The table below lists the density of states near the Fermi level and work function of 10 films with (110) faces, all calculated with LDA in Quantum ESPRESSO. The crystal structures had been relaxed with PBEsol before these calculations.

| crystal | crystal structure | film | DOS within 0.2 eV of the Fermi level (states/eV per atom) | work function (eV) |
|---|---|---|---|---|
| NbPt2(110) | Immm | 9.1 Å | 0.63 | 5.12 |
| Al2CoRu(110) | P4/mmm | 8.2 Å | 0.98 | 5.05 |
| FeNi(110) | P4/mmm | 8.7 Å | 0.90 | 4.96 |
| CuTe(110) | rock salt | 9.5 Å | 0.47 | 4.90 |
| TaNb(110) | CsCl type | 13.9 Å | 1.31 | 4.86 |
| TaVC2(110) | P4/mmm | 10.8 Å | 0.53 | 4.22 |
| TiN(110) | rock salt | 7.4 Å | 0.51 | 3.48 |
| ZrN(110) | rock salt | 11.3 Å | 0.40 | 3.15 |
| CaBi2(110) | Cmcm | 9.1 Å | 0.40 | 3.00 |
| LaH2(110) | fluorite | 4.0 Å | 0.43 | 2.41 |

In most cases, a crystal with a larger work function also showed a higher density of states near the Fermi level. NbPt2(110) and TaNb(110) were one exception. Although NbPt2(110) had the larger work function (5.12 eV, against 4.86 eV for TaNb(110)), its density of states near the Fermi level of 0.63 states/eV per atom was lower than the 1.31 states/eV per atom of TaNb(110). CuTe(110) and TaVC2(110) also went against the trend. CuTe(110) had the larger work function of the two (4.90 eV against 4.22 eV), but its density of states near the Fermi level was lower, at 0.47 states/eV per atom against 0.53 states/eV per atom for TaVC2(110).